For 11 crystals of space group Imm2 that contain phosphorus, the table gives the shear modulus and volume per atom that MACE-MPA-0 calculations in MACE yield.

```
crystal,shear modulus (GPa),volume per atom (Å³)
TiNbP2,100,15.271
HfVP2,90,15.595
Ga5P3N2,42,16.816
Ga7AsP6,42,21.248
Al4GaIn2P7,41,22.314
Ga3As2P,40,22.636
Al5As4P,37,22.803
In3SbPN,20,25.057
Ga3BiAsP,26,25.427
In3BiAsP,16,31.681
In7Sb4P3,20,31.733
```

Of all entries, TiNbP2 has the highest shear modulus, at 100 GPa, and In3BiAsP the lowest shear modulus, at 16 GPa. In most cases, a crystal with a larger volume per atom shows a lower shear modulus. Compare Ga3BiAsP with In3SbPN: the volume per atom is 25.427 Å³ for Ga3BiAsP and 25.057 Å³ for In3SbPN, while the shear modulus is 26 GPa and 20 GPa. So the crystal with the larger volume per atom here has the higher shear modulus. The mean shear modulus is 24 GPa among the 4 crystals that contain indium, compared with 54 GPa among the others.